This entry collects the formation energy, Debye temperature, shear modulus and longitudinal speed of sound of 6 crystals that contain chlorine. All values come from r2SCAN calculations run in VASP.

| crystal | structure | formation energy (eV/atom) | elastic Debye temperature (K) | shear modulus (GPa) | longitudinal speed of sound (km/s) |
|---|---|---|---|---|---|
| CaCl2 | fluorite | -2.678 | 281.7 | 14.88 | 5.082 |
| K4ICl3 | Pm-3m | -2.075 | 199.0 | 8.90 | 3.510 |
| CsCdCl3 | cubic perovskite | -1.771 | 223.6 | 17.19 | 3.829 |
| CsGaCl3 | cubic perovskite | -1.576 | 229.6 | 16.27 | 3.876 |
| Rb2PbCl6 | Fm-3m | -1.549 | 151.1 | 7.26 | 2.581 |
| CsClO3 | R3m | -0.853 | 204.9 | 10.22 | 2.970 |

Of the crystals in the table, CsClO3 has the highest formation energy, at -0.853 eV/atom, and CaCl2 has the lowest, at -2.678 eV/atom. On the whole, the longitudinal speed of sound runs against the formation energy. Where the formation energy is higher, the longitudinal speed of sound is usually lower. Among the crystals that break the pattern are CsGaCl3 and K4ICl3, where a higher formation energy for CsGaCl3 (-1.576 eV/atom against -2.075 eV/atom) goes with a higher longitudinal speed of sound (3.876 km/s against 3.510 km/s). A mean formation energy of -1.400 eV/atom is found for the 3 crystals that contain caesium, compared with -2.101 eV/atom for all other entries.